Crystals of three elements: calculated net spin moment per atom and volume per atom

For 13 crystals of three elements, the net spin moment per atom and volume per atom listed in the table are results of calculations carried out with VASP at the PBE level.

```
crystal    structure  net moment per atom (μB)  volume per atom (Å³)
V3CrP3          C2/m                     0.000                 12.87
Sc3CoGe3        Pnma                     0.000                 17.65
Hf9NiRu4    P6_3/mmc                     0.000                 18.86
Ta7Fe6B8        P6/m                     0.000                 10.79
Zr2NiP2     P6_3/mmc                     0.000                 16.12
Cs2NiAs2        Cmcm                     0.000                 33.16
V4Co2Si5        Ibam                     0.072                 12.35
PrAl2Ga2      I4/mmm                     0.482                 20.05
MnCd3S4         Amm2                     0.625                 25.01
Sc4Mn3Fe5   P6_3/mmc                     0.626                 13.96
Y2Mn12P7         P-6                     0.759                 12.79
ZrMn4In8      I4/mmm                     0.919                 20.19
MnZnS2          P3m1                     1.250                 21.28
```

Across the table, the volume per atom and the net spin moment per atom appear largely unrelated. With almost matching volumes per atom of 12.87 Å³ and 12.79 Å³, V3CrP3 and Y2Mn12P7 nonetheless differ distinctly in net spin moment per atom (0.000 μB versus 0.759 μB).